Computed band gap, formation energy, mean nearest-neighbour distance and density for crystals of three elements

The data set covers 12 crystals of three elements. For each of them it gives the band gap, formation energy, mean nearest-neighbour distance and density, calculated with PBEsol using VASP 6.6.1.

```
crystal   structure  band gap (eV)  formation energy (eV/atom)  mean nearest-neighbour distance (Å)  density (g/cm³)
CoNi3Cu8      Pm-3m            0.0                       0.555                                2.337              7.8
Au3IBr2      I4/mmm            0.0                       0.081                                2.750             10.4
HfWTe8         P422            0.0                      −0.259                                2.836              8.0
NbVSi2         Immm            0.0                      −0.371                                2.508              5.9
Ta3RuC2    P6_3/mmc            0.0                      −0.509                                2.267             14.5
Li8SeS3       Pm-3m            2.9                      −1.330                                2.471              2.0
PbSO3        P2_1/m            3.3                      −1.395                                1.748              6.6
Ca2AsI         P3m1            1.8                      −1.437                                2.947              3.5
Ca2PF         P-3m1            0.4                      −1.866                                2.768              2.5
AgNbO3         Cmcm            0.9                      −1.926                                2.076              7.0
Rb2K3Cl5       C2/m            5.0                      −1.931                                3.246              2.8
CaTiO3         Pnma            2.4                      −3.283                                2.027              4.1
```

A larger band gap usually comes with a lower formation energy in this table, with some exceptions. One exception is Li8SeS3: its band gap is larger than that of Ca2PF (2.9 eV against 0.4 eV), yet its formation energy is higher, at −1.330 eV/atom against −1.866 eV/atom.

Measured band gaps are usually larger than those calculated with PBEsol.